This table contains 14 crystals of space group P6_3/mmc. Their formation energy, mean nearest-neighbour distance and density were computed in the unnamed code with PBE. It should be kept in mind that the mean atomic mass is given by the formula alone.

| crystal | formation energy (eV/atom) | mean nearest-neighbour distance (Å) | density (g/cm³) | mean atomic mass (u) |
|---|---|---|---|---|
| CaLaSn | -0.6095 | 3.3165 | 5.242 | 99.2 |
| LaNiSnH2 | -0.5758 | 1.9988 | 7.080 | 63.7 |
| HfOs2 | -0.3872 | 2.7098 | 18.436 | 186.3 |
| ScTl3C3 | 1.0436 | 2.3736 | 9.329 | 99.2 |
| SrPtAs | -1.0125 | 2.7751 | 8.169 | 119.2 |
| RbNiCl3 | -1.2299 | 2.6427 | 3.178 | 50.1 |
| LiScO2 | -2.8457 | 1.8628 | 2.745 | 21.0 |
| BaS | -2.0362 | 3.1073 | 3.513 | 84.7 |
| La2Ge | -0.5483 | 3.2079 | 6.804 | 116.8 |
| Hf3B2 | -0.2963 | 2.3349 | 10.862 | 111.4 |
| LiZrTa | 0.3425 | 2.7577 | 8.507 | 93.0 |
| GaInTe3 | -0.1014 | 2.8572 | 5.670 | 113.5 |
| CuInS2 | -0.3922 | 2.2655 | 4.267 | 60.6 |
| Ta3C2 | -0.3846 | 2.1768 | 14.042 | 113.4 |

The lowest formation energy was calculated for LiScO2 and the highest for ScTl3C3, with values of -2.8457 eV/atom and 1.0436 eV/atom respectively. Where the density is higher, the formation energy is mostly higher too. An exception is found in HfOs2 and LiZrTa: the density of HfOs2 is higher (18.436 g/cm³ against 8.507 g/cm³), yet its formation energy is lower (-0.3872 eV/atom against 0.3425 eV/atom). The volumes given by PBE usually exceed measured values slightly. As a result, the densities are slightly too low.